## Crystals that contain sodium: Drude plasma energy, product of resistivity and mean free path, mean nearest-neighbour distance and electron mean free path at 300 K

This section collects Drude plasma energy, product of resistivity and mean free path, mean nearest-neighbour distance and electron mean free path at 300 K for 6 crystals that contain sodium. The values are results of r2SCAN calculations carried out with the unnamed code.

```
crystal	structure	Drude plasma energy (eV)	resistivity × mean free path (×10⁻¹⁶ Ω m²)	mean nearest-neighbour distance (Å)	electron mean free path at 300 K (nm)
NaSr	CsCl type	4.7	16.14	3.9326	33
NaIn2	cubic Laves	6.3	12.70	3.2482	4
NaIn	Fd-3m	2.9	45.59	3.1727	18
NaAg2	cubic Laves	6.1	13.85	2.9603	24
NaAu2	cubic Laves	5.8	15.31	2.9355	15
Na2F	CdI2 type	4.0	28.44	2.3562	58
```

When the rows are arranged by product of resistivity and mean free path in ascending order, the Drude plasma energy column comes out in descending order, without a single exception. The highest Drude plasma energy in the table belongs to NaIn2, at 6.3 eV, and the lowest to NaIn, at 2.9 eV.